# Maximum atomic spin moment and gap between filled and empty levels across a set of carbon-doped crystals that contain nitrogen

Here we look at 9 carbon-doped crystals that contain nitrogen. For each one, the table gives the maximum atomic spin moment and gap between filled and empty levels, calculated with HSE06@PBE using GPAW. These calculations did not relax the structures themselves. The structures had already been relaxed with r2SCAN.

| crystal | crystal structure | defect | max. spin moment of an atom (μB) | gap between filled and empty levels (eV) |
|---|---|---|---|---|
| Al5InN6 | Cm | C-doped, cell of 36 atoms | 0.182 | 1.12 |
| Al3Ga2InN6 | Cm | C-doped, cell of 36 atoms | 0.179 | 1.20 |
| AlBN2 | Pm | C-doped, cell of 32 atoms | 0.195 | 1.26 |
| Li4HN | I4_1/a | C-doped, cell of 60 atoms | 0.207 | 1.47 |
| Ge3Sn3N8 | P-6 | C-doped, cell of 28 atoms | 0.241 | 1.75 |
| Si3Ge3N8 | P-6 | C-doped, cell of 28 atoms | 0.231 | 1.90 |
| Ge3N4 | P31c | C-doped, cell of 28 atoms | 0.249 | 1.96 |
| Si2GeN4 | P2_1/m | C-doped, cell of 28 atoms | 0.225 | 1.97 |
| Si5GeN8 | Pm | C-doped, cell of 42 atoms | 0.227 | 2.06 |

The gap between filled and empty levels spans a range from 1.12 eV for C-doped Al5InN6 up to 2.06 eV for C-doped Si5GeN8. These are the smallest and largest values in the table. In this table, a larger gap between filled and empty levels mostly comes with a larger maximum atomic spin moment. We should read this as a tendency, since not every pair of crystals follows it. One exception is given by C-doped Si2GeN4 and C-doped Ge3Sn3N8, with values of gap between filled and empty levels of 1.97 eV and 1.75 eV and values of maximum atomic spin moment of 0.225 μB and 0.241 μB. Here the crystal with the larger gap between filled and empty levels, C-doped Si2GeN4, has the smaller maximum atomic spin moment. On average, the gap between filled and empty levels is 1.93 eV for the 5 crystals that contain germanium and 1.26 eV for all the others.